For this screening we calculated the work function and density of states near the Fermi level of 11 films that contain palladium using r2SCAN as implemented in VASP, and the results are collected in the table. Before these calculations, all structures had been relaxed with PBEsol.

| crystal | crystal structure | film | work function (eV) | DOS within 0.2 eV of the Fermi level (states/eV per atom) |
|---|---|---|---|---|
| NiPdSiGe(110) | Pmm2 | 4.6 Å | 4.7 | 0.27 |
| ZnAl5Pd6(110) | – | 10 Å, Zn at the surface | 4.3 | 0.31 |
| LiGaPd2(110) | Heusler | 10.5 Å | 4.2 | 0.33 |
| PdGe(001) | Pnma | 12.4 Å | 4.6 | 0.41 |
| InNiPdSb(100) | – | 7 Å, In at the surface | 4.5 | 0.42 |
| In3NiPd(11-20) | P3m1 | 8.9 Å | 4.4 | 0.42 |
| BaZnPdSb2(110) | P4/nmm | 7.1 Å | 3.8 | 0.44 |
| PdPtSiGe(010) | P2_1/m | 5.4 Å | 4.7 | 0.45 |
| TiPdSi2(010) | Pmn2_1 | 17.2 Å | 4.6 | 0.48 |
| FePd(110) | P4/mmm | 9.4 Å | 4.5 | 0.68 |
| PdPb2(101) | I4/mcm | 6.7 Å | 4.0 | 0.72 |

PdPb2(101) stands out with the highest density of states near the Fermi level in the table (0.72 states/eV per atom), and NiPdSiGe(110) has the lowest density of states near the Fermi level (0.27 states/eV per atom). Across this set, knowing the density of states near the Fermi level of a crystal says little about its work function.